For 10 point defects in crystals that contain iodine, the defect formation energy, gap between filled and empty levels, outward shift of the neighbours and maximum shift of a host atom were calculated with VASP 6.6.1 at the PBEsol level and are given in the table.

\begin{tabular}{lrrrrrr}
\hline
crystal & crystal structure & defect & defect formation energy (eV) & gap between filled and empty levels (eV) & mean outward shift of neighbours (Å) & max. shift of a host atom (Å) \\
\hline
Mg2AlIN2 & I-4m2 & Mg-on-Al antisite, cell of 30 atoms & 0.91 & 0.00 & 0.18 & 0.2 \\
NaI & rock salt & Na vacancy, cell of 31 atoms & 3.64 & 0.00 & 0.05 & 0.1 \\
MgI2 & – & Mg vacancy, sheet, cell of 35 atoms & 1.26 & 0.00 & 0.05 & 0.1 \\
Cu2AuI3 & P3m1 & Cu vacancy (site 4 of 4), cell of 35 atoms & -0.37 & 0.00 & -0.01 & 0.1 \\
Mg2AsI & P3m1 & As vacancy, cell of 35 atoms & 3.10 & 0.00 & -0.07 & 0.4 \\
Ba2SbI & P3m1 & Sb-on-I antisite, cell of 36 atoms & 3.93 & 0.02 & -0.06 & 0.1 \\
Ag5IO6 & R-3c & I-on-Ag antisite (6-fold site), cell of 24 atoms & 0.38 & 0.21 & 0.00 & 0.4 \\
SrCaAsI & Pmm2 & Sr vacancy, cell of 31 atoms & 2.53 & 0.69 & -0.92 & 2.0 \\
GaCuI4 & I-4 & Ga-on-Cu antisite, cell of 30 atoms & 0.47 & 1.46 & 0.49 & 0.5 \\
CrH12IN4Cl2 & C2/m & I-on-Cl antisite, cell of 40 atoms & 1.08 & 2.03 & 0.22 & 0.5 \\
\hline
\end{tabular}

- Crystals with a larger maximum shift of a host atom mostly also have a larger gap between filled and empty levels.
- This does not hold for the As vacancy in Mg2AsI and the Sb-on-I antisite in Ba2SbI: the As vacancy in Mg2AsI has the larger maximum shift of a host atom of the two, 0.4 Å compared with 0.1 Å, while its gap between filled and empty levels of 0.00 eV is smaller than the 0.02 eV of the Sb-on-I antisite in Ba2SbI.
- Averaged over the 3 crystals that contain magnesium, the gap between filled and empty levels is 0.00 eV, compared with 0.63 eV for the remaining crystals.

All defects are taken as neutral. Their energies refer to atoms exchanged with the pure elements.